Consider the following 16 films with (10-10) faces that contain tin. Their surface energy and mean nearest-neighbour distance were calculated using MACE at the MACE-MPA-0 level, and the results are given in the table.

\begin{tabular}{lrrrr}
\hline
crystal & crystal structure & film & surface energy (J/m²) & mean nearest-neighbour distance (Å) \\
\hline
Sn3Se2S(10-10) & P-3m1 & 14.4 Å & 0.2 & 2.7665 \\
Sn3Te2S(10-10) & P-3m1 & 11.2 Å & 0.2 & 2.9273 \\
Sn3Te2Se(10-10) & P-3m1 & 11.4 Å & 0.2 & 2.9658 \\
PbSnS2(10-10) & R-3m & 6.0 Å & 0.3 & 2.6675 \\
InSn(10-10) & NiAs type & 4.0 Å & 0.4 & 3.0323 \\
AuSn(10-10) & NiAs type & 11.5 Å & 0.5 & 2.8415 \\
CuAu5Sn6(10-10) & P-3m1 & 11.4 Å & 0.5 & 2.7762 \\
CuSn(10-10) & NiAs type & 3.6 Å & 0.5 & 2.5964 \\
Cu3AuSn4(10-10) & P-3m1 & 7.2 Å & 0.6 & 2.6174 \\
NiAuSn2(10-10) & P-3m1 & 10.9 Å & 0.7 & 2.6390 \\
CuPd3Sn4(10-10) & P-3m1 & 7.1 Å & 0.7 & 2.6728 \\
SiSnC2(10-10) & P6\_3mc & 14.5 Å & 1.0 & 1.9526 \\
YAuSn(10-10) & P6\_3mc & 8.2 Å & 1.1 & 2.8693 \\
Sn3N4(10-10) & P6\_3/m & 7.6 Å & 1.1 & 2.0344 \\
Ni6Cu2AuSn3(10-10) & P-3m1 & 3.6 Å & 1.3 & 2.4531 \\
CoSn(10-10) & P6/mmm & 6.0 Å & 1.4 & 2.5319 \\
\hline
\end{tabular}

The mean nearest-neighbour distance and the surface energy broadly move in opposite directions: the crystals with a larger mean nearest-neighbour distance are, for the most part, those with a lower surface energy. Compare YAuSn(10-10) with CuSn(10-10): YAuSn(10-10) has the larger mean nearest-neighbour distance, 2.8693 Å as against 2.5964 Å, and yet its surface energy (1.1 J/m²) is higher than that of CuSn(10-10) (0.5 J/m²).